The table lists the Fermi velocity and density of states near the Fermi level of 15 crystals that contain phosphorus, which we calculate with LDA (VWN) in FLEUR MaX-R8.1. Before these calculations, we relax the crystal structures with PBEsol.

```
crystal    structure  mean Fermi velocity (×10⁵ m/s)  DOS within 0.2 eV of the Fermi level (states/eV per atom)
MgCrPBr         Pmm2                            2.79                                                      0.405
NbP          WC type                            3.16                                                      0.263
TaNbP2         P-6m2                            3.45                                                      0.184
CrP        NiAs type                            3.56                                                      0.607
MoP        rock salt                            3.89                                                      1.192
GaBiSbP         Pmm2                            5.25                                                      0.387
BiP      zinc blende                            5.66                                                      0.461
MoP        NiAs type                            5.94                                                      0.427
MoP          WC type                            6.29                                                      0.385
WP           WC type                            6.85                                                      0.379
BSbP2           P3m1                            7.28                                                      0.391
InP        rock salt                            7.60                                                      0.533
BiP          WC type                            8.19                                                      0.481
Al2PN           R-3m                            8.24                                                      0.205
SnP             I4mm                           13.57                                                      0.249
```

The largest value of the density of states near the Fermi level belongs to MoP (rock salt) (1.192 states/eV per atom) and the smallest to TaNbP2 (0.184 states/eV per atom). In this table the density of states near the Fermi level and the Fermi velocity show no clear relation. For the 3 crystals that contain molybdenum, the mean density of states near the Fermi level is 0.668 states/eV per atom, compared with 0.379 states/eV per atom for the rest.